Computed values of Poisson's ratio, formation energy and density: crystals that contain gallium

Listed below are 10 crystals that contain gallium with their Poisson's ratio, formation energy and density, as obtained from PET-MAD-S 1.6 calculations in UPET.

```
crystal	structure	Poisson's ratio	formation energy (eV/atom)	density (g/cm³)
Ga4B2Sb5P	P1	0.218	0.00	5.6
AlGa5As3P2N	Pm	0.255	-0.39	4.7
Al3GaF12	Im-3m	0.259	-3.62	3.3
AlGaInP3	P3m1	0.266	-0.51	3.8
Ga2InN3	Immm	0.276	-0.05	7.8
GaIn2As3	I-4m2	0.277	-0.38	5.5
GaInBiAs	P-4m2	0.278	-0.17	6.5
GaIn2BiP2	P3m1	0.284	-0.24	5.7
AlGaRh2	R-3m	0.293	-0.95	9.4
GaGeSn2	Cm	0.327	0.19	6.9
```

The table shows a tendency for the Poisson's ratio to be higher in crystals whose density is higher. An exception is Ga4B2Sb5P: its density is higher than that of AlGaInP3 (5.6 g/cm³ against 3.8 g/cm³), but its Poisson's ratio is lower (0.218 against 0.266).